## Crystals that contain silicon and their linear thermal expansion coefficient at 300 K, Grüneisen parameter and bulk modulus

This update covers 7 crystals that contain silicon, with the linear thermal expansion coefficient at 300 K, Grüneisen parameter and bulk modulus of each calculated with PET-OMAD-S in UPET 0.3.1.

| crystal | linear thermal expansion at 300 K (×10⁻⁶/K) | Grüneisen parameter at 300 K | bulk modulus (GPa) |
|---|---|---|---|
| Ru3OsSi4 (Im-3m) | 9.4 | 2.43 | 257.5 |
| SrPd2Si2 (I4/mmm) | 14.3 | 1.91 | 95.4 |
| NiSiGe (half-Heusler) | 13.0 | 1.90 | 129.8 |
| NiIrSi4 (P4/mmm) | 9.1 | 1.81 | 168.2 |
| Mg4SiSn (P4/mmm) | 17.7 | 1.49 | 46.3 |
| SiGe3 (P-4m2) | 4.3 | 0.53 | 70.0 |
| SiGe (Pmma) | 3.7 | 0.50 | 76.4 |

Ru3OsSi4 comes out on top for bulk modulus with 257.5 GPa, while Mg4SiSn sits at the bottom with 46.3 GPa. As a rough rule here, the higher the bulk modulus, the larger the Grüneisen parameter. Compare NiIrSi4 with SrPd2Si2. The bulk modulus is higher for NiIrSi4 (168.2 GPa against 95.4 GPa), but the Grüneisen parameter of NiIrSi4 is smaller (1.81 against 1.91).